# Data set: band gap and mean nearest-neighbour distance of crystals that contain fluorine

What follows is a table of band gap and mean nearest-neighbour distance for 8 crystals that contain fluorine, computed with ABINIT at the PBE level. No calculation is needed for the mean atomic mass, which is obtained from the composition given by the formula.

| crystal | structure | mean atomic mass (u) | band gap (eV) | mean nearest-neighbour distance (Å) |
|---|---|---|---|---|
| BaIF | P4/nmm | 94 | 4.06 | 3.025 |
| Pb2ClF3 | R3m | 84 | 3.96 | 2.564 |
| BiF3 | Fm-3m | 66 | 3.95 | 2.505 |
| RbF | zinc blende | 52 | 4.69 | 2.722 |
| LiCuF2 | P4/mmm | 27 | 0.00 | 2.067 |
| CaMg3F8 | Pm-3m | 22 | 6.08 | 2.212 |
| CaLiAlF6 | P312 | 21 | 7.63 | 1.909 |
| NaTeH6O6F | R3 | 18 | 3.44 | 1.198 |

Of all entries, CaLiAlF6 has the largest band gap, at 7.63 eV, while LiCuF2 has the smallest band gap, at 0.00 eV. No clear trend connects the band gap with the mean nearest-neighbour distance here.